## Log entry: density of states near the Fermi level and work function of films that contain silicon

Here are density of states near the Fermi level and work function for 6 films that contain silicon. All values come from PBE+D3(BJ) calculations run in CP2K. Before these calculations, all structures had been relaxed with PBEsol.

```
crystal            crystal structure    film  DOS within 0.2 eV of the Fermi level (states/eV per atom)  work function (eV)
Si4Ge2SnC3(11-20)               P3m1   5.2 Å                                                      0.286               4.730
Si2Ge4Sn3C(100)                 Imm2   6.0 Å                                                      0.244               4.407
Si5GeC2(11-20)                   R3m   4.9 Å                                                      0.271               4.934
NaAlSi(100)                   P4/nmm  16.4 Å                                                      0.088               3.559
BaSi2(11-20)                  P6/mmm   4.1 Å                                                      0.446               3.290
Si2GeC(10-10)                 P6_3mc  11.8 Å                                                      0.264               5.194
```

We see no clear connection between density of states near the Fermi level and work function for these crystals. Of all crystals in the table, BaSi2(11-20) has the highest density of states near the Fermi level (0.446 states/eV per atom) and NaAlSi(100) the lowest density of states near the Fermi level (0.088 states/eV per atom).